**Computed net spin moment per atom and formation energy for a set of crystals that contain manganese**

The table below collects the net spin moment per atom and formation energy for 14 crystals that contain manganese. Every value comes from a PBE+U calculation carried out in VASP.

| crystal | net moment per atom (μB) | formation energy (eV/atom) |
|---|---|---|
| Mn6InO8 (R-3m) | 1.80 | −1.746 |
| Mn3CrSiO7 (P6_3) | 1.42 | −2.352 |
| LiMn5F12 (Cmmm) | 1.33 | −2.948 |
| Li3Mn8O16 (P-4m2) | 1.00 | −1.986 |
| MnCoHgF6 (P4_2nm) | 0.89 | −2.331 |
| La3TiMn5O14 (P321) | 0.87 | −2.705 |
| V5MnO9F3 (Amm2) | 0.61 | −2.589 |
| MgMn5O8 (C2) | 0.36 | −2.200 |
| GdMn4Zn8 (I4/mmm) | 0.31 | −0.018 |
| V2MnCu6F18 (P-3m1) | 0.18 | −2.252 |
| Rb6Mn2O7 (P2_1/c) | 0.00 | −1.722 |
| VMn2SbO6 (P-1) | 0.00 | −2.134 |
| Na5MnF8 (C2/m) | 0.00 | −2.923 |
| Sr2MnGe2O7 (P-42_1m) | 0.00 | −2.624 |

Among the crystals listed, the highest formation energy belongs to GdMn4Zn8 (−0.018 eV/atom) and the lowest formation energy to LiMn5F12 (−2.948 eV/atom). No clear trend connects the formation energy with the net spin moment per atom here. Although the formation energy of Mn6InO8 is close to that of Rb6Mn2O7, at −1.746 eV/atom compared with −1.722 eV/atom, the two crystals have clearly different net spin moments per atom, 1.80 μB for Mn6InO8 and 0.00 μB for Rb6Mn2O7. For the 5 crystals that contain fluorine, the mean formation energy comes to −2.609 eV/atom, against −1.943 eV/atom for the other entries.